## Change in volume per atom and distance to the site's neighbours of iridium-doped crystals

The table below lists change in volume per atom and distance to the site's neighbours for 8 iridium-doped crystals. These are calculated values, obtained with PET-OMat-S using UPET 0.3.1.

```
crystal,crystal structure,defect,change in volume (%),mean distance to neighbours (Å)
Pt2Si,I4/mmm,"Ir-doped, cell of 24 atoms",-0.723,2.698
AgPt3,Cu3Au type,"Ir-doped, cell of 32 atoms",-0.201,2.807
Si,Cmcm,"Ir-doped, cell of 60 atoms",-0.041,2.326
AlRu,CsCl type,"Ir-doped, cell of 32 atoms",-0.023,2.612
RbKPt4Se6,R3m,"Ir-doped, cell of 24 atoms",0.297,2.531
TaRuSb,half-Heusler,"Ir-doped, cell of 24 atoms",0.334,2.710
ScNiSb,half-Heusler,"Ir-doped, cell of 24 atoms",2.079,2.689
CoNiSi2,Pmmm,"Ir-doped, −3.6% biaxial strain in the (100) plane, cell of 32 atoms",2.397,2.631
```

The change in volume per atom is largest for Ir-doped CoNiSi2, with 2.397 %, and smallest for Ir-doped Pt2Si, with -0.723 %. Comparing the change in volume per atom with the distance to the site's neighbours across the table, no obvious trend shows up.